### Crystals of space group Imm2: shear modulus, longitudinal speed of sound and bulk modulus

This section reports the shear modulus, longitudinal speed of sound and bulk modulus of 19 crystals of space group Imm2. The values were computed at the PBE level using VASP 6.6.1.

| crystal | shear modulus (GPa) | longitudinal speed of sound (km/s) | bulk modulus (GPa) |
|---|---|---|---|
| ZnHg2Te3 | 15 | 2.9 | 37.0 |
| Zn2CdTeS2 | 22 | 4.1 | 54.0 |
| B3SbP2 | 127 | 8.4 | 136.6 |
| Si2SnC3 | 142 | 8.8 | 178.9 |
| TiMoP2 | 105 | 7.4 | 177.8 |
| Al2In3Sb3As2 | 25 | 4.0 | 45.8 |
| TiSnP2N6 | 60 | 8.0 | 160.9 |
| Zn4HgTe5 | 20 | 3.4 | 41.8 |
| Mg3Se2S | 17 | 5.0 | 48.6 |
| Ga2InN3 | 81 | 6.4 | 151.3 |
| Cd2HgS3 | 17 | 3.7 | 52.6 |
| AlNiCu | 46 | 5.5 | 147.2 |
| Mg2Zn2SiGeO8 | 84 | 7.7 | 169.5 |
| Zn3Te2Se | 24 | 3.8 | 47.0 |
| Cu3I2Br | 14 | 3.3 | 39.7 |
| Ga5Sb2As2P | 36 | 4.5 | 55.2 |
| B3SbAs2 | 108 | 6.9 | 118.3 |
| TaNbP2 | 113 | 6.3 | 196.4 |
| ZnHg2TeS2 | 18 | 3.3 | 48.4 |

A higher shear modulus usually goes together with a higher longitudinal speed of sound in this table. The tendency does not hold for TaNbP2 and TiSnP2N6. Of the two, TaNbP2 has the higher shear modulus, at 113 GPa compared with 60 GPa. Its longitudinal speed of sound, however, is lower: 6.3 km/s compared with 8.0 km/s. Averaged over the 4 crystals that contain mercury, the longitudinal speed of sound is 3.3 km/s. The remaining crystals average 6.0 km/s.